The minimum direct gap and effective hole mass of crystals that contain gallium

The minimum direct gap and effective hole mass of 12 crystals that contain gallium are listed below. They were computed with GPAW 26.7.0, using PBEsol. Before these calculations, the structures were relaxed with PBE. The column with the mean atomic mass is not a computed result. It is derived from the formula.

| crystal | mean atomic mass (u) | minimum direct gap (eV) | hole mass (mₑ) |
|---|---|---|---|
| ScGaN2 (P3m1) | 35.67 | 2.2 | 2.552 |
| YAlGa2N4 (Pm) | 38.92 | 2.1 | 2.932 |
| Al4GaP5 (I-4) | 33.25 | 2.0 | 0.309 |
| NaGaP2S7 (C2) | 34.46 | 1.9 | 2.652 |
| Sc2GaInO6 (P-3m1) | 37.04 | 1.9 | 0.653 |
| YGaN2 (Cm) | 46.66 | 1.9 | 1.773 |
| AlGa4P5 (Imm2) | 46.07 | 1.6 | 0.225 |
| VGaO4 (Pmc2_1) | 30.78 | 1.4 | 2.569 |
| Ga6AsP5 (C2) | 54.01 | 1.3 | 0.173 |
| Al3Ga2As3P2 (Imm2) | 50.71 | 1.3 | 0.328 |
| Al2Ga3InP6 (Cm) | 46.98 | 1.2 | 0.239 |
| Ga4AsP3 (Cm) | 55.84 | 1.1 | 0.175 |

The minimum direct gap of ScGaN2 is 2.2 eV, the largest in the table. The minimum direct gap of Ga4AsP3 is 1.1 eV, the smallest. In most cases, a higher mean atomic mass goes with a smaller minimum direct gap. YAlGa2N4 does not fit the pattern when set beside VGaO4. Its mean atomic mass is higher (38.92 u against 30.78 u). Its minimum direct gap is larger (2.1 eV against 1.4 eV).